Entries: 9 point defects in crystals that contain platinum. Columns: change in volume per atom and density of states near the Fermi level, as calculated with rVV10 in the unnamed plane-wave code.

| crystal | crystal structure | defect | change in volume (%) | DOS within 0.4 eV of the Fermi level (states/eV per atom) |
|---|---|---|---|---|
| PtMoTe4 | P-6m2 | Fe-doped, cell of 24 atoms | -0.5 | 0.592 |
| ZrPtTeS3 | P3m1 | 8.33% As | 0.4 | 0.368 |
| HfPtTe2Se2 | P3m1 | Bi-doped, cell of 24 atoms | -0.2 | 0.364 |
| PtSe2 | CdI2 type | Ru-doped, cell of 27 atoms | -1.1 | 0.351 |
| Pt5Te2Se8 | P3m1 | Sb-doped, cell of 45 atoms | 0.5 | 0.337 |
| Zr3PtTe4S4 | Pm | As-doped, cell of 24 atoms | 0.1 | 0.307 |
| Pt5Se8S2 | Cm | V-doped, cell of 30 atoms | 0.2 | 0.302 |
| PdPt5Se12 | C2/m | Br-doped, cell of 36 atoms | 0.7 | 0.282 |
| TaPt3Se4S4 | P3m1 | Br-doped, cell of 36 atoms | 1.0 | 0.255 |

The density of states near the Fermi level spans 0.255 states/eV per atom (Br-doped TaPt3Se4S4) to 0.592 states/eV per atom (Fe-doped PtMoTe4). The change in volume per atom tends to fall as the density of states near the Fermi level rises, with some exceptions.

ZrPtTeS3 with 8.33% As and Ru-doped PtSe2 run against this: ZrPtTeS3 with 8.33% As has the higher density of states near the Fermi level (0.368 states/eV per atom against 0.351 states/eV per atom), yet its change in volume per atom is larger, 0.4 % against -1.1 %. Crystals that contain selenium, 6 in all, show a mean density of states near the Fermi level of 0.315 states/eV per atom. For the others the mean is 0.422 states/eV per atom.